# Crystals that contain aluminium: effective hole mass and minimum direct gap

The effective hole mass and minimum direct gap given here for 12 crystals that contain aluminium are computed values. They come from WC calculations carried out with GPAW. Structural relaxation was done separately, using PBE.

```
crystal	structure	hole mass (mₑ)	minimum direct gap (eV)
AlGaSbP	I2_12_12_1	0.14	0.348
Al4Ga3As6P	Cm	0.17	1.101
AlGaBAs3	C222_1	0.18	1.075
AlGaInP3	P3m1	0.22	0.922
AlGa4P5	Cm	0.22	1.776
AlB4SbAs4	Cm	0.24	0.788
AlGaBP3	C222_1	0.31	1.336
Al2Ga3InP6	Pm	0.39	1.453
AlN	wurtzite	0.60	3.951
Al2GaInS6	R3	0.65	1.475
NbAlC2	P6_3mc	0.72	1.105
ScAlO3	Cc	2.75	4.272
```

The minimum direct gap of ScAlO3 is the largest in this set, at 4.272 eV. At the other end, AlGaSbP has a minimum direct gap of 0.348 eV. Crystals with a larger minimum direct gap tend to have a larger effective hole mass. The trend is not strict. An example against the trend is AlGa4P5. Its minimum direct gap of 1.776 eV exceeds the 1.105 eV of NbAlC2. Its effective hole mass of 0.22 mₑ is nonetheless smaller than that of NbAlC2, which is 0.72 mₑ. The mean minimum direct gap is 1.186 eV for the 8 crystals that contain gallium. It is 2.529 eV for all other crystals listed.